The table lists the outward shift of the neighbours and defect formation energy of 15 point defects in crystals that contain arsenic, calculated with PBE in VASP.

```
crystal     crystal structure                                                defect  mean outward shift of neighbours (Å)  defect formation energy (eV)
B2AsN                   P-4m2                           B vacancy, cell of 31 atoms                                 0.355                        −1.196
In2AsP                    R3m                    P-on-As antisite, cell of 28 atoms                                −0.067                        −0.001
Ga4As3P                 P-43m                    As-on-P antisite, cell of 32 atoms                                 0.071                         0.102
SrPtAs               P6_3/mmc                          Pt vacancy, cell of 23 atoms                                 0.054                         1.157
GaIn3As4                P-43m                   As-on-In antisite, cell of 32 atoms                                −0.026                         1.524
Ga4SbAs3                P-43m                   Ga-on-As antisite, cell of 32 atoms                                −0.013                         1.610
Al2SbAs                    Cm     Sb-on-Al antisite (site 4 of 6), cell of 24 atoms                                 0.244                         1.802
Fe2As                  P4/nmm                          As vacancy, cell of 23 atoms                                −0.285                         2.048
Ga6Sb2As3P               P3m1            As vacancy (site 1 of 3), cell of 35 atoms                                −0.638                         2.172
BAs               zinc blende                    B-on-As antisite, cell of 54 atoms                                −0.246                         2.384
GaInAsP                  P3m1           In vacancy (next to 4 As), cell of 35 atoms                                −0.410                         2.441
AlIn2As2P                  Cm  As vacancy (next to 1 Al and 3 In), cell of 35 atoms                                −0.186                         2.613
AlIn2As3                I-4m2                          In vacancy, cell of 29 atoms                                −0.339                         3.329
Al3SbAs2                 P3m1            As vacancy (site 1 of 4), cell of 35 atoms                                −0.232                         3.988
Al5AsP4                   R3m             P vacancy (site 1 of 4), cell of 29 atoms                                −0.220                         4.089
```

The highest defect formation energy belongs to the P vacancy in Al5AsP4 and the lowest defect formation energy to the B vacancy in B2AsN. As a tendency, a higher defect formation energy goes with a smaller outward shift of the neighbours.

For the P vacancy in Al5AsP4 and the As vacancy in Ga6Sb2As3P the order is different: the P vacancy in Al5AsP4 has the higher defect formation energy (4.089 eV versus 2.172 eV), while its outward shift of the neighbours (−0.220 Å) is larger than that of the As vacancy in Ga6Sb2As3P (−0.638 Å). Averaged over the 5 crystals that contain aluminium, the defect formation energy is 3.164 eV. The remaining crystals average 1.224 eV. All defects are neutral. Their energies refer to atoms exchanged with the pure elements.